## Crystals that contain carbon: density of states near the Fermi level and mean nearest-neighbour distance

We calculated the density of states near the Fermi level and mean nearest-neighbour distance of 11 crystals that contain carbon with MS-PBEl, using VASP. The table collects the results. Mean atomic mass is given for reference. It is determined by the formula, not computed.

| crystal | structure | DOS within 0.2 eV of the Fermi level (states/eV per atom) | mean atomic mass (u) | mean nearest-neighbour distance (Å) |
|---|---|---|---|---|
| Ni6Cu2C | Fm-3m | 0.99 | 54.58 | 2.009 |
| In2Ni6C | Fm-3m | 0.65 | 65.98 | 2.075 |
| V3WSi2C2 | P3m1 | 0.56 | 52.11 | 2.177 |
| HfNb2MoC4 | C2/m | 0.41 | 63.54 | 2.212 |
| Nb6CN2 | P-31m | 0.35 | 66.38 | 2.165 |
| Ti2AlC | P6_3/mmc | 0.34 | 33.68 | 2.308 |
| Ta6CN2 | P-31m | 0.32 | 125.08 | 2.156 |
| HfTiCN | R3m | 0.29 | 63.09 | 2.204 |
| TiTaSi2C4 | P3m1 | 0.28 | 41.63 | 1.946 |
| Si3C | R3m | 0.15 | 24.07 | 2.030 |
| Ta2WCN2 | Pm | 0.14 | 97.63 | 2.078 |

Sorting by density of states near the Fermi level does not bring the mean nearest-neighbour distance into any clear order. The mean nearest-neighbour distance ranges from 1.946 Å for TiTaSi2C4 up to 2.308 Å for Ti2AlC.